### Calculated mean nearest-neighbour distance and surface energy of films that contain phosphorus

Listed below are 17 films that contain phosphorus, each with its mean nearest-neighbour distance and surface energy, all calculated with CHGNet 0.3.0 as implemented in the chgnet package.

```
crystal	crystal structure	film	mean nearest-neighbour distance (Å)	surface energy (J/m²)
GaAlP2(11-20)	P3m1	7.7 Å	2.3513	0.442
Ba3P4(010)	Fdd2	18.3 Å	2.6265	0.164
In3AsP2(100)	Imm2	8.4 Å	2.5340	0.169
CaCo2P2(100)	I4/mmm	3.8 Å	2.3013	0.943
GaIn3P4(010)	Cm	10.2 Å	2.4488	0.192
AlInP2(11-20)	R3m	8.0 Å	2.3934	0.359
Al3AsP2(010)	Imm2	11.7 Å	2.3631	0.521
GaP(110)	zinc blende	9.7 Å	2.3524	0.416
MnP(100)	Pnma	5.1 Å	2.2718	1.361
GaInP2(11-20)	R3m	4.0 Å	2.3558	0.267
AlGaSbP(11-20)	P3m1	6.1 Å	2.4245	0.320
NbPS(001)	Immm	12.0 Å	2.4918	0.961
MoP(11-20)	WC type	9.6 Å	2.4396	1.143
AlIn2SbP2(010)	Imm2	8.6 Å	2.4960	0.219
WP2(110)	C2/m	8.7 Å	2.3507	0.603
VCrP2(010)	Imm2	7.9 Å	2.3117	1.527
AlP(110)	zinc blende	5.8 Å	2.3461	0.583
```

Ba3P4(010) stands at the upper end of the range, with a mean nearest-neighbour distance of 2.6265 Å, and MnP(100) at the lower end, with 2.2718 Å. As a rule, though with some exceptions, the crystals with a higher surface energy are those with a smaller mean nearest-neighbour distance. One departure concerns NbPS(001) and GaP(110). With a surface energy of 0.961 J/m², NbPS(001) exceeds GaP(110) (0.416 J/m²), while its mean nearest-neighbour distance, at 2.4918 Å, is larger than that of GaP(110), at 2.3524 Å.